We have now calculated the volume per atom and Debye temperature for 19 crystals that contain nitrogen, using PBEsol in the unnamed plane-wave code, and the results are collected in the table.

```
crystal     structure  volume per atom (Å³)  elastic Debye temperature (K)
La3YN           Pm-3m                 27.12                          246.3
TaMoN             R3m                 12.46                          368.9
ScIn3N4            Pm                 15.13                          384.3
AlIn4N5           R3m                 14.46                          411.7
GaIn2N3          P3m1                 14.10                          421.8
CaCuN        P6_3/mmc                 13.01                          459.2
Ti2NbMoN2        Imm2                 12.51                          466.7
ZnWN2        P6_3/mmc                  9.74                          493.0
NaScNCl           R3m                 15.75                          501.1
ZrTaNb2N4        P4mm                 10.80                          554.5
Ta2NbCN2           Pm                 11.48                          556.4
GaIn2B5N8          Pm                  9.24                          597.9
HfTiN2          P-6m2                 10.39                          598.3
Mg2SiSnN4        P2_1                 12.15                          613.8
TiTaNbN3         I4mm                 10.13                          638.7
Sc2AlIn2N5        R3m                 11.16                          644.3
Ge2SiN4            Cc                 10.72                          710.1
Nb5MoN6         P-6m2                 10.34                          720.5
TiNbN2          P-3m1                  9.89                          748.5
```

On the whole, the volume per atom goes down as the Debye temperature goes up, although some crystals may not fit the trend. Sc2AlIn2N5 and ZnWN2 go against this. The Debye temperature of Sc2AlIn2N5 is higher (644.3 K versus 493.0 K), but its volume per atom, 11.16 Å³, is larger than the 9.74 Å³ of ZnWN2. A further exception is NaScNCl compared with TaMoN. Although the Debye temperature of NaScNCl is higher (501.1 K versus 368.9 K), its volume per atom is larger (15.75 Å³ versus 12.46 Å³). TiNbN2 comes out on top for Debye temperature with 748.5 K, while La3YN sits at the bottom with 246.3 K.